**Crystals of space group P3m1: calculated band gaps**

Using RPBE within GPAW, we calculated the band gaps of 14 crystals of space group P3m1. The results are collected in the table. The crystal structures entering these calculations had been optimized with PBE+D3(BJ). The mean atomic mass listed in the table is derived from the composition rather than from the calculations.

```
crystal     mean atomic mass (u)  band gap (eV)
TiSeS                       53.0           0.00
HfVSe3S                     83.1           0.00
VMoTe2SeS                   85.5           0.00
Re2W2Se3S5                  94.8           0.00
TiReMo2S8                   56.9           0.00
Re2TeS3                     99.4           0.00
Mo2TeS3                     69.3           0.25
Mo2Te2SeS                   93.0           0.41
ZrSnSe3S                    79.8           0.44
ZrSeS                       67.4           0.47
W2TeS3                      98.6           0.50
HfSnSe3S                    94.4           0.56
HfSeS                       96.5           0.60
W2Mo2Se3S5                  79.7           0.69
```

Substitution down a single group, as in TiSeS 0.00 eV, ZrSeS 0.47 eV, HfSeS 0.60 eV, raises the band gap at each step. For the crystals listed, the mean atomic mass shows no evident dependence on the band gap. Crystals that contain rhenium, 3 in number, show a mean band gap of 0.00 eV, whereas the others show a mean of 0.36 eV. Calculations at the RPBE level generally yield band gaps that are smaller than the experimental values.